The table holds calculated Fermi velocity and density of states near the Fermi level. It covers 8 crystals that contain magnesium. The calculations used HSE06 in the unnamed code. Before these calculations, the structures were relaxed with r2SCAN. The mean atomic mass is taken directly from the formula.

```
crystal	structure	mean atomic mass (u)	mean Fermi velocity (×10⁵ m/s)	DOS within 0.2 eV of the Fermi level (states/eV per atom)
YMg3	Fm-3m	40.5	7.2	0.41
CaMg3	Fm-3m	28.2	8.1	0.47
MgCuSn	half-Heusler	68.9	11.7	0.29
MgAgSn	half-Heusler	83.6	11.4	0.31
MgNiSb	half-Heusler	68.3	8.6	0.38
MgAuSn	half-Heusler	113.3	11.6	0.30
MgTaPt2	P4/mmm	148.9	8.2	0.28
SrMg3	Fm-3m	40.1	6.9	0.51
```

The density of states near the Fermi level and the mean atomic mass tend to move in opposite directions. A higher density of states near the Fermi level usually comes with a lower mean atomic mass. An exception: MgAgSn has a higher density of states near the Fermi level than MgCuSn (0.31 states/eV per atom against 0.29 states/eV per atom). Its mean atomic mass is higher all the same (83.6 u against 68.9 u).